Below are minimum optical phonon frequency and formation energy for 10 crystals that contain nitrogen. The values were computed with MACE-MPA-0, using MACE 0.3.16.

```
crystal,structure,min. optical phonon at Γ (cm⁻¹),formation energy (eV/atom)
Co3InN,Pm-3m,104.0,-0.03
Al3Ga2InN6,Pm,96.5,-0.86
ZrHf4C2N3,Imm2,96.6,-1.53
HfW4CN4,R3m,-77.4,-0.34
Sc2GaAsN4,Pm,81.9,-0.83
YSc3Al3N7,I4mm,-251.7,-1.47
ZrSiGeN4,Pm,65.1,-0.75
ZrCrN2,P-6m2,169.5,-0.72
Hf2VN3,I4/mmm,96.6,-1.56
TiNbN2,P321,145.4,-1.19
```

Of the crystals listed, ZrCrN2 has the highest minimum optical phonon frequency and YSc3Al3N7 the lowest. The data show no clear dependence of formation energy on minimum optical phonon frequency. Imaginary phonon frequencies appear in the table with a minus sign. A structure with such a frequency is not stable in the form computed.